### Calculated mean nearest-neighbour distance and maximum zone-centre phonon frequency without LO shift of crystals that contain nitrogen

In this section we turn to 15 crystals that contain nitrogen, whose mean nearest-neighbour distance and maximum zone-centre phonon frequency without LO shift were calculated with SevenNet-0 using SevenNet 0.13.0 and are set out in the table below.

| crystal | structure | mean nearest-neighbour distance (Å) | max. phonon at Γ, no LO shift (cm⁻¹) |
|---|---|---|---|
| In2TeN | R-3m | 2.6529 | 121 |
| Sc2InBiN4 | P4/mmm | 2.3599 | 377 |
| ZrTiNbN3 | Imm2 | 2.1957 | 462 |
| Ga6AsN5 | P31m | 2.0213 | 477 |
| Sc3In2N5 | I4/mmm | 2.2709 | 527 |
| ZrTaCN | R-3m | 2.2539 | 534 |
| GaIn6N7 | R3m | 2.1384 | 571 |
| CrW2MoN4 | P-3m1 | 2.1407 | 575 |
| TiTaNbN3 | Amm2 | 2.2057 | 575 |
| V2CrWN4 | P-3m1 | 2.0800 | 658 |
| VMo2N3 | P6_3/mmc | 2.1365 | 662 |
| YAlGa6N8 | C2/m | 2.0569 | 665 |
| YSc7N8 | Cmmm | 2.2464 | 675 |
| HfCuN2 | P3m1 | 2.0185 | 694 |
| AlGa3In2N6 | P3m1 | 1.9888 | 708 |

The mean nearest-neighbour distances range from 1.9888 Å for AlGa3In2N6 up to 2.6529 Å for In2TeN. The maximum zone-centre phonon frequency without LO shift broadly moves against the mean nearest-neighbour distance, so that crystals whose mean nearest-neighbour distance is larger tend to have a maximum zone-centre phonon frequency without LO shift that is lower. The tendency does not hold everywhere. Compared with Ga6AsN5, YSc7N8 has the larger mean nearest-neighbour distance (2.2464 Å against 2.0213 Å) but a maximum zone-centre phonon frequency without LO shift that is higher, 675 cm⁻¹ against 477 cm⁻¹.